Using optB88-vdW in CP2K, we calculated the density, mean nearest-neighbour distance and minimum direct gap of 6 crystals that contain selenium, and the results are listed below. For mean atomic mass, the formula is all that is needed, so this column is not a calculated property.

```
crystal	structure	density (g/cm³)	mean atomic mass (u)	mean nearest-neighbour distance (Å)	minimum direct gap (eV)
P2Se5	Fdd2	3.750	65.26	2.21	0.29
Nb2Pd3Se8	Pbam	6.200	87.45	2.52	0.59
ZrSeS	P2_1/m	4.541	67.42	2.61	0.78
ZnCdSeS	P-6m2	4.434	72.21	2.49	0.97
ZnPbSe2	P3m1	5.723	107.63	2.62	1.21
WSe2	R3m	8.864	113.93	2.56	1.53
```

- There is a general tendency for the mean atomic mass to be higher in crystals whose density is higher.
- Exceptions exist. For Nb2Pd3Se8, the density is 6.200 g/cm³ and the mean atomic mass 87.45 u, for ZnPbSe2 they are 5.723 g/cm³ and 107.63 u, so the density of Nb2Pd3Se8 is higher while its mean atomic mass is lower.
- ZnPbSe2 has the heavier atoms, yet it is less dense than Nb2Pd3Se8. Its atoms take up more room, 31.2 Å³ per atom compared with 23.4 Å³, and that fully accounts for the result, because density is mean atomic mass over volume per atom.